The table lists the band gaps of 7 crystals of space group P2_1/m, calculated with PBEsol in the unnamed plane-wave code. Unlike the other columns, the mean atomic mass comes directly from the formula, not from the calculations.

| crystal | band gap (eV) | mean atomic mass (u) |
|---|---|---|
| HfO3 | 3.42 | 56.62 |
| ZrO3 | 3.49 | 34.81 |
| TiNi | 0.00 | 53.28 |
| AgCl | 0.68 | 71.66 |
| Ge | 0.02 | 72.63 |
| Al | 0.00 | 26.98 |
| LaWN3 | 1.70 | 72.95 |

The mean atomic mass varies without a discernible dependence on the band gap.